With GPAW, the density of states near the Fermi level and Fermi velocity were computed at the PBE+SOC level for 11 crystals of space group R-3m, which are collected in the following table. Prior to these calculations, all structures were relaxed with PBEsol. Unlike the other columns, the mean atomic mass is determined by the composition alone and does not come from the calculations.

```
crystal  DOS within 0.2 eV of the Fermi level (states/eV per atom)  mean Fermi velocity (×10⁵ m/s)  mean atomic mass (u)
RhMo                                                           0.9                             5.9                 99.43
NbCu                                                           0.9                             5.4                 78.23
Ga2AsP                                                         0.4                             8.2                 61.34
Al2AsP                                                         0.3                             7.1                 39.96
ScTiC2                                                         0.4                             5.6                 29.21
TiSnC2                                                         0.2                             5.0                 47.65
CuMo                                                           0.7                             5.8                 79.75
ZnSnSe2                                                        0.1                             6.1                 85.51
CuW                                                            0.6                             5.7                123.69
BeSnSe2                                                        0.2                             5.3                 71.42
In2AsP                                                         0.5                             6.9                 83.88
```

In this table, the mean atomic mass does not follow the Fermi velocity in any clear way.